Listed here are 8 crystals that contain iron with their density of states near the Fermi level and maximum atomic spin moment. These are calculated values, obtained with PBEsol in SIESTA, not measurements. All structures were first relaxed with r2SCAN. Only then were the listed properties calculated, with a different method. Unlike the other columns, the mean atomic mass was not calculated but simply taken from the formula.

```
crystal      structure  DOS within 0.2 eV of the Fermi level (states/eV per atom)  max. spin moment of an atom (μB)  mean atomic mass (u)
Fe3Pd3Pt2        P-4m2                                                       0.89                               3.2                109.62
Fe2PtPb          F-43m                                                       0.56                               3.0                128.49
La2AlFeSe6       Fm-3m                                                       0.74                               3.0                 83.45
GaFe2Pt          F-43m                                                       0.51                               2.9                 94.12
GaFe3       Cu3Au type                                                       0.48                               2.4                 59.31
FeSn            P6/mmm                                                       0.78                               2.1                 87.28
CaSc2FeO6          R-3                                                       0.58                               1.8                 28.18
Fe4AsC2Cl        P-6m2                                                       0.77                               1.6                 44.72
```

As a rule, crystals with a larger maximum atomic spin moment also have a higher mean atomic mass, though the tendency is not strict. Compare La2AlFeSe6 with GaFe2Pt: the maximum atomic spin moment of La2AlFeSe6 is larger (3.0 μB against 2.9 μB), while its mean atomic mass is lower (83.45 u against 94.12 u). This runs against the tendency. Of the crystals listed, 3 contain platinum. Their mean maximum atomic spin moment is 3.0 μB, while that of the others is 2.2 μB.